# Data for films that contain silicon: net spin moment per atom and density of states near the Fermi level

Values of net spin moment per atom and density of states near the Fermi level are given for 12 films that contain silicon. They were obtained from LDA calculations run in CP2K. The geometries were taken from a prior relaxation with PBEsol.

| crystal | crystal structure | film | net moment per atom (μB) | DOS within 0.2 eV of the Fermi level (states/eV per atom) |
|---|---|---|---|---|
| TiVSi2(010) | Cmmm | 6.3 Å | 0.13 | 0.8 |
| MnAl2Si(10-10) | P6_3/mmc | 10.3 Å | 0.00 | 0.9 |
| Fe5Si2Ge3(10-10) | – | 7 Å, Si at the surface | 0.81 | 0.7 |
| LaMn2Si2(101) | I4/mmm | 11.1 Å | 0.89 | 0.8 |
| MnSi(001) | P2_13 | 9.0 Å | 0.78 | 0.6 |
| VSi2(0001) | P6_222 | 6.3 Å | 0.18 | 0.9 |
| MnCo2Si(110) | Heusler | 3.9 Å | 1.15 | 0.9 |
| CoNiSi2(110) | Pmm2 | 8.6 Å | 0.00 | 0.6 |
| ZrCoNiSi2(100) | I-4m2 | 5.6 Å | 0.02 | 1.0 |
| CrMoSi2(001) | P2_1 | 4.7 Å | 0.01 | 0.9 |
| MnCdCoSi(110) | P4mm | 7.8 Å | 0.82 | 0.7 |
| Co3Si(0001) | P6_3/mmc | 3.9 Å | 1.03 | 1.2 |

No clear relation between density of states near the Fermi level and net spin moment per atom appears in this table.